We report here the shear modulus and density of 9 crystals that contain barium. Each value comes from a PBEsol calculation run in CP2K.

| crystal | shear modulus (GPa) | density (g/cm³) |
|---|---|---|
| BaSrCa8 (P4/m) | 7.3 | 2.024 |
| Ba3InO (Pm-3m) | 19.6 | 5.442 |
| BaF2 (fluorite) | 22.3 | 4.954 |
| BaSr2CaSb2O (I4mm) | 23.4 | 4.665 |
| BaSr3Sb2O (I4mm) | 25.7 | 4.903 |
| BaZrO3 (cubic perovskite) | 100.3 | 6.159 |
| BaTaO3 (cubic perovskite) | 103.5 | 9.052 |
| Ba2ZrTiO6 (Fm-3m) | 107.0 | 6.146 |
| Ba2TiRuO6 (Fm-3m) | 107.5 | 6.770 |

The density ranges from 2.024 g/cm³ for BaSrCa8 to 9.052 g/cm³ for BaTaO3. There is a general tendency for the density to be higher in crystals whose shear modulus is higher. Against this trend, BaSr2CaSb2O has a higher shear modulus than Ba3InO (23.4 GPa versus 19.6 GPa), and still the density of BaSr2CaSb2O is lower: 4.665 g/cm³ against 5.442 g/cm³. If the table is split into the 3 crystals that contain strontium and the remainder, the mean density is 3.864 g/cm³ in the first group and 6.420 g/cm³ in the second.